Point defects in crystals that contain tin: distance to the site's neighbours, change in volume per atom and density of states near the Fermi level

The table below lists distance to the site's neighbours, change in volume per atom and density of states near the Fermi level for 6 point defects in crystals that contain tin, calculated with r2SCAN+D3(BJ)-ATM in the unnamed plane-wave code.

```
crystal     crystal structure                                          defect  mean distance to neighbours (Å)  change in volume (%)  DOS within 0.4 eV of the Fermi level (states/eV per atom)
Si2GeSnC2                Imm2                       B-doped, cell of 30 atoms                           1.6045                 −0.80                                                        0.2
Si5Ge2SnC4               P3m1                                           5% Ga                           2.1171                  0.57                                                        0.1
SnO                    P4/nmm  5% H, −0.75% biaxial strain in the (001) plane                           2.2927                 −2.07                                                        0.1
AuSn                NiAs type                      Pd-doped, cell of 32 atoms                           2.7824                 −0.80                                                        0.3
Sn4As3P                 Pm-3m                      Sb-doped, cell of 32 atoms                           2.8460                  0.13                                                        0.3
Re3SnTe4S4                R3m                      Bi-doped, cell of 48 atoms                           2.8914                  0.59                                                        0.4
```

The data show that a higher density of states near the Fermi level is usually found alongside a larger distance to the site's neighbours. SnO with 5% H and B-doped Si2GeSnC2 do not follow the tendency. The distance to the site's neighbours is 2.2927 Å for SnO with 5% H and 1.6045 Å for B-doped Si2GeSnC2, so larger for SnO with 5% H, while the density of states near the Fermi level of SnO with 5% H (0.1 states/eV per atom) is lower than that of B-doped Si2GeSnC2 (0.2 states/eV per atom). Among these crystals the distance to the site's neighbours is largest for Bi-doped Re3SnTe4S4 (2.8914 Å) and smallest for B-doped Si2GeSnC2 (1.6045 Å).